Every value in the table below is a calculated one: VASP 6.6.1 was used with PBE to obtain the mean nearest-neighbour distance and formation energy of 8 crystals that contain aluminium. Whether all of these crystals can be made is not something these calculations can answer. Some of them exist only on paper.

| crystal | mean nearest-neighbour distance (Å) | formation energy (eV/atom) |
|---|---|---|
| Al5Cu (P4/mmm) | 2.7326 | -0.06 |
| Al2GaP3 (P-3m1) | 2.5420 | -0.23 |
| Ti2AlCu (P4/mmm) | 2.7427 | -0.23 |
| AlNiPtIr (R3m) | 2.4861 | -0.27 |
| Al3InSbAs2P (Amm2) | 2.5194 | -0.30 |
| Al5In3P4N4 (Cm) | 2.1089 | -0.43 |
| Sc2AlGaO6 (R-3) | 1.9638 | -2.88 |
| BaLaTiAlO6 (F-43m) | 2.1101 | -3.17 |

The formation energy ranges from -3.17 eV/atom for BaLaTiAlO6 up to -0.06 eV/atom for Al5Cu. A higher formation energy and a larger mean nearest-neighbour distance tend to go together in these crystals, even if not every crystal fits the pattern. Not every pair follows this pattern. Compare Al5Cu and Ti2AlCu: Al5Cu has the higher formation energy, -0.06 eV/atom to -0.23 eV/atom, and still its mean nearest-neighbour distance, 2.7326 Å, is smaller than the 2.7427 Å of Ti2AlCu.